**Calculated formation energy and volume per atom for crystals that contain tin**

This entry records formation energy and volume per atom of 7 crystals that contain tin. The values were calculated with PBEsol, using VASP 6.6.1.

```
crystal,formation energy (eV/atom),volume per atom (Å³)
Ag3AuSn4 (P2/m),-0.066,22.47
Sn2TeSe (Pmc2_1),-0.330,28.18
Cd2SiSnAs4 (Ama2),-0.053,25.94
Hf3SnO8 (I2_12_12_1),-3.154,13.81
CuSnSb2 (Heusler),0.315,22.70
LiInSn (P6_3/mmc),-0.196,23.19
SiGe8SnC2 (Cm),0.344,19.42
```

The data gave no sign of a clear link between formation energy and volume per atom. The highest formation energy was found for SiGe8SnC2, at 0.344 eV/atom. The lowest formation energy was that of Hf3SnO8, at -3.154 eV/atom.